**Films with (001) faces and their calculated work function, net spin moment per atom and surface energy**

The table below lists the work function, net spin moment per atom and surface energy of 6 films with (001) faces. All values were calculated with LDA in VASP 6.6.1.

| crystal | crystal structure | film | work function (eV) | net moment per atom (μB) | surface energy (J/m²) |
|---|---|---|---|---|---|
| FeB(001) | Pnma | 5.9 Å | 5.2 | 0.756 | 3.638 |
| Co3Cu2(001) | Immm | 18.2 Å | 4.6 | 0.903 | 3.291 |
| MnSi(001) | P2_13 | 4.4 Å | 4.7 | 0.970 | 2.742 |
| MnGe(001) | P2_13 | 4.6 Å | 4.7 | 1.073 | 1.867 |
| MnMoO4(001) | P2/c | 7.1 Å | 5.2 | 0.518 | 1.536 |
| MnSe(001) | rock salt | 7.7 Å | 4.4 | 2.095 | 0.622 |

Crystals with a larger net spin moment per atom tend to have a smaller work function. MnGe(001) and Co3Cu2(001) go against this tendency: MnGe(001) has the larger net spin moment per atom (1.073 μB against 0.903 μB), yet its work function is larger, 4.7 eV against 4.6 eV.